## Computed density, formation energy and volume per atom for crystals of three elements

We calculated the density, formation energy and volume per atom of 7 crystals of three elements with MACE-MPA-0, using MACE 0.3.16, and collected the results in the table. Mean atomic masses were taken from the formulas, not from the calculations.

```json
[
  {"crystal": "Zr3CN2", "structure": "C2/m", "mean atomic mass (u)": 52.28, "density (g/cm³)": 6.966, "formation energy (eV/atom)": -1.5078, "volume per atom (Å³)": 12.463},
  {"crystal": "CoNiPd2", "structure": "Pmm2", "mean atomic mass (u)": 82.62, "density (g/cm³)": 10.236, "formation energy (eV/atom)": 0.0392, "volume per atom (Å³)": 13.403},
  {"crystal": "Ti3VSi8", "structure": "Pmm2", "mean atomic mass (u)": 34.94, "density (g/cm³)": 4.169, "formation energy (eV/atom)": -0.5009, "volume per atom (Å³)": 13.914},
  {"crystal": "Ti3PtSi4", "structure": "Pm", "mean atomic mass (u)": 56.38, "density (g/cm³)": 6.401, "formation energy (eV/atom)": -0.6146, "volume per atom (Å³)": 14.625},
  {"crystal": "Nb4VSi", "structure": "P4/mcc", "mean atomic mass (u)": 75.11, "density (g/cm³)": 7.385, "formation energy (eV/atom)": -0.1725, "volume per atom (Å³)": 16.888},
  {"crystal": "Ga3SbN2", "structure": "P3m1", "mean atomic mass (u)": 59.82, "density (g/cm³)": 5.825, "formation energy (eV/atom)": -0.1947, "volume per atom (Å³)": 17.054},
  {"crystal": "TaWGe2", "structure": "P4/mmm", "mean atomic mass (u)": 127.51, "density (g/cm³)": 12.372, "formation energy (eV/atom)": 0.4761, "volume per atom (Å³)": 17.114}
]
```

The formation energy ranges from -1.5078 eV/atom for Zr3CN2 up to 0.4761 eV/atom for TaWGe2. In most cases a crystal with a higher mean atomic mass than another also has a higher formation energy. Ti3VSi8 and Zr3CN2 break the rule: Zr3CN2 has a higher mean atomic mass (52.28 u against 34.94 u) and still a lower formation energy (-1.5078 eV/atom against -0.5009 eV/atom).